# Densities of states at the Fermi level for a set of crystals of two elements

The table lists the densities of states at the Fermi level of 13 crystals of two elements, calculated with r2SCAN in VASP. The calculations were performed on structures relaxed beforehand with PBEsol. No calculation is needed for the mean atomic mass, which follows from the composition given by the formula.

```
crystal              mean atomic mass (u)  DOS at the Fermi level (states/eV per atom)
ScCd4 (I4/m)                           99                                         0.47
Sn9Pb (C2)                            128                                         0.39
TaSi2 (Fddd)                           79                                         0.26
TiCu (R-3m)                            56                                         1.10
CaGe2 (R-3m)                           62                                         0.10
TiCo2 (cubic Laves)                    55                                         1.40
Au5As (R32)                           177                                         0.29
TiSi2 (Fddd)                           35                                         0.35
HfSi (CsCl type)                      103                                         1.19
LuSe (NiAs type)                      127                                         0.69
WPb2 (P6_222)                         199                                         0.52
GaAs (NiAs type)                       72                                         0.38
FeCo (Cmm2)                            57                                         0.62
```

With 1.40 states/eV per atom, TiCo2 has the highest density of states at the Fermi level of all entries, whereas the density of states at the Fermi level of CaGe2, 0.10 states/eV per atom, is the lowest. Neither a rising nor a falling trend of the density of states at the Fermi level with the mean atomic mass can be identified in these data. For the crystals that contain titanium, 3 in number, the density of states at the Fermi level averages 0.95 states/eV per atom. The others average 0.49 states/eV per atom.